The table below lists the density of states near the Fermi level, mean nearest-neighbour distance and surface energy of 6 films with (0001) faces that contain silicon, calculated with PBEsol in GPAW.

\begin{tabular}{lrrrrr}
\hline
crystal & crystal structure & film & DOS within 0.2 eV of the Fermi level (states/eV per atom) & mean nearest-neighbour distance (Å) & surface energy (J/m²) \\
\hline
TaSiGe(0001) & P3\_212 & 11.1 Å & 0.68 & 2.59 & 2.30 \\
VSi2(0001) & P6\_222 & 12.6 Å & 0.83 & 2.47 & 2.38 \\
NiSi2(0001) & CdI2 type & 15.9 Å & 0.43 & 2.37 & 1.75 \\
TaSi2(0001) & P6\_222 & 6.6 Å & 0.82 & 2.59 & 2.59 \\
NbSi2(0001) & P6\_222 & 8.8 Å & 0.77 & 2.56 & 2.50 \\
Rh3Si2(0001) & P-3m1 & 10.1 Å & 0.55 & 2.39 & 1.90 \\
\hline
\end{tabular}

The surface energy and the density of states near the Fermi level tend to rise together: a higher surface energy usually comes with a higher density of states near the Fermi level. TaSi2(0001) goes against this trend. Its surface energy is higher than that of VSi2(0001), 2.59 J/m² against 2.38 J/m². Yet its density of states near the Fermi level is lower, 0.82 states/eV per atom against 0.83 states/eV per atom. At 0.83 states/eV per atom, the density of states near the Fermi level of VSi2(0001) is the highest listed here. The lowest value, 0.43 states/eV per atom, is that of NiSi2(0001).